For 9 point defects in crystals that contain iridium, the table gives the substitution energy and distance to the site's neighbours, all calculated in the unnamed plane-wave code at the PBEsol level.

| crystal | crystal structure | defect | substitution energy (eV) | mean distance to neighbours (Å) |
|---|---|---|---|---|
| PaIr3 | P4/mmm | Ni-doped, +2.4% biaxial strain in the (001) plane, cell of 32 atoms | 0.56 | 2.8618 |
| Ir4SiGe3 | R3 | Al-doped, cell of 32 atoms | −0.48 | 2.7916 |
| NbIr | P4/mmm | Mo-doped, cell of 32 atoms | 0.25 | 2.7572 |
| Ir | fcc | Ta-doped, cell of 27 atoms | −2.42 | 2.6972 |
| IrGe4 | P3_121 | Sn-doped, cell of 30 atoms | 0.17 | 2.6756 |
| IrSnSe | P2_1/c | P-doped, cell of 36 atoms | 0.73 | 2.4739 |
| IrS2 | Pnma | As-doped, cell of 48 atoms | 0.94 | 2.4410 |
| LaGa2PtIr | Cmme | Co-doped, cell of 30 atoms | 1.64 | 2.3746 |
| NbVIr2O8 | Pmmm | Cl-doped, cell of 24 atoms | 3.67 | 2.2917 |

At 2.8618 Å, the distance to the site's neighbours of Ni-doped PaIr3 is the largest distance to the site's neighbours here. The smallest distance to the site's neighbours is that of Cl-doped NbVIr2O8, at 2.2917 Å. There is a general tendency here: the distance to the site's neighbours is mostly smaller where the substitution energy is higher. Not every pair fits. The substitution energy of Ni-doped PaIr3 is higher than that of Ta-doped Ir (0.56 eV against −2.42 eV), and still the distance to the site's neighbours of Ni-doped PaIr3 is larger (2.8618 Å against 2.6972 Å). These are neutral defects, with energies given for exchange of atoms with the pure elements.